The band gap and mean nearest-neighbour distance of sheets that contain tungsten

Calculations with revPBE in SIESTA provided the band gap and mean nearest-neighbour distance of 11 sheets that contain tungsten, which are listed in the table below.

| crystal | band gap (eV) | mean nearest-neighbour distance (Å) |
|---|---|---|
| WMoO4 | 1.10 | 2.0450 |
| WO2 | 1.38 | 2.0627 |
| WMoSO3 | 1.08 | 2.1041 |
| WMoS2O2 | 1.13 | 2.1651 |
| WMoS3O | 1.29 | 2.2574 |
| WMoS4 | 1.60 | 2.4303 |
| NbWS4 | 0.00 | 2.4478 |
| TaNbW2S8 | 0.00 | 2.4501 |
| TaWS4 | 0.00 | 2.4523 |
| NbWSe2S2 | 0.00 | 2.4987 |
| HfWTe2Se2 | 0.00 | 2.6934 |

A crystal with a larger band gap usually has a smaller mean nearest-neighbour distance, with some exceptions. WMoS4 and WMoO4 run against this tendency. WMoS4 has the larger band gap of the two (1.60 eV and 1.10 eV), while its mean nearest-neighbour distance is larger (2.4303 Å and 2.0450 Å).

WMoS3O and WMoSO3 form a further exception: the larger band gap belongs to WMoS3O (1.29 eV compared with 1.08 eV), yet its mean nearest-neighbour distance is larger (2.2574 Å compared with 2.1041 Å). The mean band gap is 1.24 eV among the 5 crystals that contain molybdenum and 0.23 eV among the others.